Using HSEsol as implemented in VASP, the ionisation energy, band gap and electron affinity of 14 films with (001) faces were calculated. The results are shown below. Structural relaxation had been done earlier, with PBEsol.

| crystal | crystal structure | film | ionisation energy (eV) | band gap (eV) | electron affinity (eV) |
|---|---|---|---|---|---|
| BeO(001) | P4_2/mnm | 4.0 Å | 7.969 | 6.36 | 1.608 |
| PbF2(001) | P2_12_12_1 | 12.1 Å | 7.447 | 5.42 | 2.030 |
| HfGeO4(001) | P2/c | 4.9 Å | 6.950 | 4.28 | 2.666 |
| SnF2(001) | P2_12_12_1 | 16.3 Å | 6.324 | 4.26 | 2.067 |
| HfTiO4(001) | P2/c | 10.1 Å | 7.100 | 3.71 | 3.392 |
| BaH2(001) | Pnma | 11.6 Å | 4.312 | 3.41 | 0.898 |
| TiO2(001) | P4_2/mnm | 7.4 Å | 6.724 | 3.01 | 3.711 |
| SiGe(001) | Pmma | 5.5 Å, H-capped | 5.738 | 2.66 | 3.079 |
| ZnO(001) | rock salt | 4.3 Å | 6.250 | 2.37 | 3.882 |
| PbS(001) | rock salt | 11.8 Å | 4.813 | 1.70 | 3.117 |
| SnSO(001) | P2_13 | 5.7 Å | 6.789 | 1.42 | 5.373 |
| Sr3Cd2S5(001) | – | 15 Å, Cd at the surface | 6.535 | 1.19 | 5.342 |
| RhAsTe(001) | P2_13 | 6.2 Å | 5.222 | 0.77 | 4.454 |
| SnTe(001) | rock salt | 9.4 Å | 4.316 | 0.51 | 3.810 |

At 6.36 eV, the band gap of BeO(001) is the largest listed here. The smallest value, 0.51 eV, is that of SnTe(001). Taken as a whole, the table shows a tendency for the electron affinity to be smaller in crystals whose band gap is larger.

HfGeO4(001) goes against this trend. Its band gap is larger than that of BaH2(001), 4.28 eV against 3.41 eV. Yet its electron affinity is larger, 2.666 eV against 0.898 eV. The 3 crystals that contain sulfur have a mean band gap of 1.44 eV, and the others one of 3.34 eV.